Change in volume per atom, substitution energy and distance to the site's neighbours computed for gallium-doped crystals

The table lists the change in volume per atom, substitution energy and distance to the site's neighbours of 9 gallium-doped crystals, as calculated with PET-MAD-S 1.6 in UPET.

<table>
<tr><th>crystal</th><th>crystal structure</th><th>defect</th><th>change in volume (%)</th><th>substitution energy (eV)</th><th>mean distance to neighbours (Å)</th></tr>
<tr><td>Si4GeC3</td><td>Amm2</td><td>Ga-doped, cell of 32 atoms</td><td>1.01</td><td>−0.6</td><td>2.14</td></tr>
<tr><td>SiSn2Pb</td><td>P2_1/m</td><td>Ga-doped, cell of 32 atoms</td><td>−2.20</td><td>−0.4</td><td>2.62</td></tr>
<tr><td>Si2Ge3C</td><td>Cm</td><td>Ga-doped, cell of 36 atoms</td><td>−0.21</td><td>−0.3</td><td>2.02</td></tr>
<tr><td>Sr3LaSi8</td><td>R32</td><td>Ga-doped, cell of 24 atoms</td><td>0.58</td><td>−0.3</td><td>2.43</td></tr>
<tr><td>PtSi</td><td>Pnma</td><td>Ga-doped, cell of 32 atoms</td><td>0.23</td><td>−0.3</td><td>2.67</td></tr>
<tr><td>GeSn7</td><td>P-43m</td><td>Ga-doped, cell of 32 atoms</td><td>−0.19</td><td>−0.1</td><td>2.68</td></tr>
<tr><td>InAgSe2</td><td>I-42d</td><td>Ga-doped, cell of 40 atoms</td><td>−1.20</td><td>−0.1</td><td>2.43</td></tr>
<tr><td>Si7Ge3</td><td>Cm</td><td>Ga-doped, cell of 30 atoms</td><td>0.58</td><td>0.1</td><td>2.40</td></tr>
<tr><td>In2PN</td><td>P3m1</td><td>Ga-doped, cell of 36 atoms</td><td>−1.31</td><td>0.3</td><td>2.18</td></tr>
</table>

Among the crystals listed, the distance to the site's neighbours is largest for Ga-doped GeSn7 at 2.68 Å and smallest for Ga-doped Si2Ge3C at 2.02 Å. Sorting by the distance to the site's neighbours does not bring the change in volume per atom into any recognisable order. All defects are taken as neutral. Their energies are given for atoms exchanged with the pure elements.